Calculated longitudinal speed of sound, formation energy, volume per atom and Debye temperature for 17 crystals of space group P-6 follow. Method: MACE-MPA-0, program: MACE.

```
crystal	longitudinal speed of sound (km/s)	formation energy (eV/atom)	volume per atom (Å³)	elastic Debye temperature (K)
LaYBr3Cl3	3.3	-2.280	28.2	201
Y6FeCu3	3.8	-0.058	23.8	217
Ni6As2P	4.8	-0.314	12.2	249
Y3Al3Ni2Pd	4.8	-0.703	19.1	321
Zr6FeTeS	5.2	-0.638	19.9	328
Hf3Rh3SiGe2	5.0	-0.943	16.5	342
Ni6AsP2	5.4	-0.421	11.6	345
Pd3Ru3Si2Ge	5.2	-0.406	14.2	347
Ta2MoN3	5.5	-0.738	11.0	353
TiTaWN3	5.7	-0.878	10.7	359
Hf3Rh3Si2Ge	5.2	-1.002	16.1	360
Mn3Fe3SbP2	5.0	-0.315	12.5	369
HfTa2N3	5.3	-1.194	11.7	383
Ti3CrW2N6	6.2	-0.813	10.2	412
TaNbN2	6.6	-1.000	11.5	440
TaNb4VN6	6.6	-0.918	11.2	468
V3Al3N8	7.6	-0.914	12.8	496
```

The largest volume per atom in the table belongs to LaYBr3Cl3 (28.2 Å³), the smallest to Ti3CrW2N6 (10.2 Å³). The table shows volume per atom falling as longitudinal speed of sound rises. Crystals with a higher longitudinal speed of sound mostly have a smaller volume per atom. An exception: V3Al3N8 has a higher longitudinal speed of sound than Ta2MoN3 (7.6 km/s, 5.5 km/s), while its volume per atom of 12.8 Å³ is larger than the 11.0 Å³ of Ta2MoN3. Mean volume per atom: 23.7 Å³ for the 3 crystals that contain yttrium, 13.0 Å³ for the rest.